**Calculated electron affinity and band gap of films that contain indium**

The table below lists the electron affinity and band gap of 10 films that contain indium. All values were calculated with PBE in SIESTA 5.4.2. The geometry of each crystal was fixed in advance by a relaxation with PBEsol.

```
crystal          crystal structure    film  electron affinity (eV)  band gap (eV)
YSc2In2N5(010)                Immm   9.3 Å                     2.2          1.422
Sc2InN3(10-10)               P-3m1  14.0 Å                     3.0          0.386
GaInSbN(11-20)                 R3m   3.9 Å                     3.3          1.571
GaInSbAs(11-20)               P3m1   8.6 Å                     3.6          1.206
AlIn4Sb2P3(010)                R3m   8.6 Å                     3.8          1.098
InP(110)               zinc blende  16.6 Å                     3.8          1.199
In2AsP(11-20)                 P3m1   6.3 Å                     4.1          1.151
In3AsPN(11-20)                P3m1   6.0 Å                     4.3          0.465
In2SbP(11-20)                  R3m   6.6 Å                     4.4          0.327
InN(110)               zinc blende  14.1 Å                     4.7          0.382
```

Broadly speaking, the band gap decreases as the electron affinity increases in this set, so that a larger electron affinity generally means a smaller band gap. The tendency does not hold for every pair. Compare InP(110) and Sc2InN3(10-10): InP(110) has the larger electron affinity (3.8 eV against 3.0 eV), while its band gap is larger (1.199 eV against 0.386 eV). The electron affinity ranges from 2.2 eV for YSc2In2N5(010) to 4.7 eV for InN(110).